The change in volume per atom and gap between filled and empty levels given below for 10 point defects in crystals that contain silicon come from calculations with r2SCANh in the unnamed plane-wave code.

| crystal | crystal structure | defect | change in volume (%) | gap between filled and empty levels (eV) |
|---|---|---|---|---|
| ZnCu2SiSe4 | Pmn2_1 | 12.5% Cd | 0.8 | 1.6 |
| ZnAg2SiO4 | Pc | Hg-doped, cell of 32 atoms | 2.4 | 1.6 |
| WSi2 | P6_222 | Ge-doped, cell of 27 atoms | 0.7 | 0.5 |
| Sr3SiO | Pnma | S-doped, cell of 40 atoms | 4.2 | 1.2 |
| SiO2 | I-42d | 6.25% Fe | 0.1 | 2.0 |
| SiC | zinc blende | S-doped, cell of 54 atoms | 1.7 | 0.4 |
| Si2N2O | Cmc2_1 | W-doped, cell of 60 atoms | 1.6 | 2.6 |
| BaSi2 | Pnma | Zn-doped, cell of 48 atoms | 0.0 | 1.2 |
| Si3N4 | P6_3/m | 4.17% Nb | 1.8 | 1.8 |
| MgSiN2 | Pna2_1 | 12.5% Sb | 3.7 | 1.3 |

The gap between filled and empty levels is largest for W-doped Si2N2O (2.6 eV) and smallest for S-doped SiC (0.4 eV). Sorting the crystals by gap between filled and empty levels gives no clear ordering of the change in volume per atom.